Listed are 19 crystals of two elements with their mean nearest-neighbour distance and density, as calculated in VASP 6.6.1 with PBE. Unlike the other columns, the mean atomic mass followed directly from the formula.

| crystal | structure | mean atomic mass (u) | mean nearest-neighbour distance (Å) | density (g/cm³) |
|---|---|---|---|---|
| TaRe | P4/nmm | 183.58 | 2.7461 | 18.519 |
| Ta3Nb | Cmmm | 158.94 | 2.8697 | 14.447 |
| HfNb | Cmmm | 135.70 | 2.9484 | 11.299 |
| Au2O3 | Fdd2 | 88.39 | 1.9999 | 10.555 |
| Pd4N | Pm-3m | 87.94 | 2.2321 | 10.420 |
| AgMo7 | Im-3m | 97.44 | 2.7455 | 10.156 |
| ZrHf | C2/m | 134.86 | 3.1422 | 9.769 |
| SnBi | R-3m | 163.84 | 3.4763 | 8.994 |
| MnFe2 | CdI2 type | 55.54 | 2.4220 | 8.249 |
| ZrTe | Pnma | 109.41 | 2.8891 | 7.345 |
| NiSb | P6_3/mmc | 90.23 | 2.5211 | 6.995 |
| Zn3Ga | Immm | 66.47 | 2.6099 | 6.675 |
| Zn5Ge | R32 | 66.59 | 2.6282 | 6.455 |
| BaSn5 | P6/mmm | 121.81 | 3.3397 | 6.180 |
| FeO | NiAs type | 35.92 | 2.1589 | 6.006 |
| AgSe | zinc blende | 93.42 | 2.5831 | 5.846 |
| Si4Sn | R-3m | 46.21 | 2.4107 | 3.303 |
| MnAl4 | Im-3m | 32.57 | 2.4348 | 3.042 |
| SO2 | P4_32_12 | 21.35 | 1.4535 | 1.473 |

A tendency showed between mean atomic mass and mean nearest-neighbour distance: the two mostly rose together. The comparison of TaRe with BaSn5 ran the other way. With 183.58 u against 121.81 u, TaRe had the higher mean atomic mass, yet its mean nearest-neighbour distance of 2.7461 Å was smaller than the 3.3397 Å of BaSn5. The mean nearest-neighbour distance ranged from 1.4535 Å for SO2 to 3.4763 Å for SnBi.